Volume per atom and density of states near the Fermi level of crystals that contain germanium

We calculate the volume per atom and density of states near the Fermi level of 7 crystals that contain germanium with PBEsol, running GPAW 26.7.0, and collect the results in this table. The mean atomic mass column needs only the formula of each crystal, not a calculation.

| crystal | structure | mean atomic mass (u) | volume per atom (Å³) | DOS within 0.2 eV of the Fermi level (states/eV per atom) |
|---|---|---|---|---|
| Ni3RuSi2Ge2 | Pm | 59.82 | 12.9 | 0.26 |
| Fe6PtGe | P4/mmm | 75.35 | 11.9 | 0.82 |
| WSiGe2 | P-4m2 | 89.30 | 22.1 | 0.99 |
| CoPd5Si2Ge | Amm2 | 79.98 | 13.8 | 0.46 |
| HfGeSnC | P3m1 | 95.46 | 19.2 | 0.49 |
| CoNiPd2Si2Ge2 | Pm | 66.49 | 13.8 | 0.29 |
| Ru6GeAs | R-3m | 94.25 | 13.8 | 1.16 |

As a rule, though not without exceptions, the density of states near the Fermi level is higher where the mean atomic mass is higher. HfGeSnC breaks the pattern relative to WSiGe2. Its mean atomic mass is higher (95.46 u against 89.30 u), while its density of states near the Fermi level is lower (0.49 states/eV per atom against 0.99 states/eV per atom). With mean atomic masses of 95.46 u and 94.25 u, HfGeSnC and Ru6GeAs are almost alike in this respect. Their densities of states near the Fermi level, 0.49 states/eV per atom and 1.16 states/eV per atom, are not. The table's highest density of states near the Fermi level belongs to Ru6GeAs (1.16 states/eV per atom), its lowest to Ni3RuSi2Ge2 (0.26 states/eV per atom).